**Table of formation energy, density and mean nearest-neighbour distance for crystals that contain vanadium**

The following data cover 18 crystals that contain vanadium. Their formation energy, density and mean nearest-neighbour distance were calculated with r2SCAN, using VASP. Mean atomic masses are taken from the formulae and do not come from the calculations. Not all of the crystals considered here are necessarily obtainable in practice, as calculations of this kind cannot show that. Some are purely hypothetical.

| crystal | structure | formation energy (eV/atom) | mean atomic mass (u) | density (g/cm³) | mean nearest-neighbour distance (Å) |
|---|---|---|---|---|---|
| Li3VO4 | I-42m | -2.59 | 17.0 | 2.7 | 1.8106 |
| VAlO4 | Cmmm | -2.81 | 23.7 | 4.2 | 1.8637 |
| VB2 | P6_3/mmc | -0.67 | 24.2 | 4.8 | 1.8722 |
| ScV2GaO8 | P-1 | -2.72 | 28.7 | 4.7 | 1.8122 |
| Ti2VCrC4 | C2/m | -0.61 | 30.8 | 5.5 | 2.0883 |
| ZrV3C4 | Pm-3m | -0.52 | 36.5 | 6.0 | 2.1569 |
| Ti2VWO8 | Cmm2 | -2.89 | 38.2 | 5.9 | 1.9372 |
| V6WN7 | R-3 | -1.03 | 42.0 | 7.8 | 2.0185 |
| V5CrSi2 | P-4m2 | -0.47 | 45.4 | 6.0 | 2.3852 |
| HfVMo2O8 | C222 | -2.57 | 45.8 | 6.0 | 1.9767 |
| V10Si3Ge3 | P-62m | -0.46 | 50.7 | 6.3 | 2.4405 |
| Ti2VWSi4 | Pmm2 | -0.31 | 55.4 | 6.4 | 2.5671 |
| Ta3V3B8 | Cm | -0.82 | 55.9 | 9.8 | 2.0099 |
| V5MnGa2Co8 | Amm2 | -0.25 | 57.5 | 8.1 | 2.4484 |
| Hf3V2N5 | Immm | -1.74 | 70.7 | 10.8 | 2.1993 |
| HfVC | P3m1 | -0.57 | 80.5 | 9.9 | 2.1274 |
| VPtSi | half-Heusler | -0.56 | 91.4 | 9.4 | 2.5091 |
| Ta6VSiC4 | P-6m2 | -0.53 | 101.1 | 12.8 | 2.2932 |

Of the crystals listed, V5MnGa2Co8 has the highest formation energy (-0.25 eV/atom) and Ti2VWO8 the lowest formation energy (-2.89 eV/atom). The formation energies and mean nearest-neighbour distances broadly rise together: crystals with a higher formation energy mostly show a larger mean nearest-neighbour distance.

Li3VO4 is an exception: its formation energy is higher than that of Ti2VWO8 (-2.59 eV/atom against -2.89 eV/atom), yet its mean nearest-neighbour distance is smaller (1.8106 Å against 1.9372 Å). The comparison of VB2 with Hf3V2N5 gives a further exception. The formation energy is -0.67 eV/atom for VB2 and -1.74 eV/atom for Hf3V2N5, so VB2 has the higher formation energy, yet its mean nearest-neighbour distance of 1.8722 Å is smaller than the value of 2.1993 Å for Hf3V2N5. Of the crystals listed, 5 contain oxygen. Their mean formation energy is -2.72 eV/atom, compared with -0.66 eV/atom for the others.